For 7 crystals of space group P6_3mc that contain germanium, the lattice parameter a, elastic constant C11 and elastic constant C44 were calculated with PBEsol in the unnamed code and are given in the table.

| crystal | a (Å) | C11 (GPa) | C44 (GPa) |
|---|---|---|---|
| TaNiGe | 4.08 | 329.60 | 94 |
| NbNiGe | 4.07 | 324.07 | 92 |
| LiScGe | 4.24 | 158.64 | 71 |
| LiYGe | 4.36 | 145.55 | 65 |
| ScCdGe | 4.56 | 117.13 | 51 |
| LiLaGe | 4.53 | 110.88 | 45 |
| GeSn2C | 3.90 | 105.47 | 30 |

- Elastic constant C11 ranges from 105.47 GPa for GeSn2C to 329.60 GPa for TaNiGe.
- Elastic constant C11 and elastic constant C44 rank the crystals identically.
- Replacing one element by the next one down its group lowers the elastic constant C11 each time: LiScGe 158.64 GPa, LiYGe 145.55 GPa, LiLaGe 110.88 GPa.